A table of mean nearest-neighbour distance and surface energy for films that contain boron

The table below lists the mean nearest-neighbour distance and surface energy of 13 films that contain boron, all calculated with PET-OMat-S in UPET.

```
crystal         crystal structure    film  mean nearest-neighbour distance (Å)  surface energy (J/m²)
BN(110)               zinc blende   9.0 Å                                1.524                    2.8
BP(11-20)                wurtzite   7.9 Å                                1.918                    1.7
MgAlB4(100)                  Immm   4.6 Å                                1.913                    2.4
WB(110)                  I4_1/amd   5.5 Å                                2.073                    2.6
GaBN2(11-20)                  R3m   7.2 Å                                1.612                    0.8
YCo2B2(101)                I4/mmm   6.6 Å                                2.108                    2.4
FeCoB(010)                   Ima2   7.6 Å                                2.030                    3.2
AlB4As5(11-20)                R3m   7.0 Å                                2.087                    0.9
FeNiB2(010)                Pmn2_1  15.3 Å                                1.944                    2.1
CrB2(11-20)                P6/mmm   7.4 Å                                1.871                    2.6
CrFeBP(100)                Pmn2_1   5.1 Å                                2.124                    1.7
NiB(001)                     Cmcm   7.4 Å                                1.940                    2.4
Mn2B(100)                  I4/mcm   5.0 Å                                2.140                    3.6
```

The mean nearest-neighbour distance is largest for Mn2B(100) (2.140 Å) and smallest for BN(110) (1.524 Å). If you compare the mean nearest-neighbour distance with the surface energy crystal by crystal, no clear trend appears.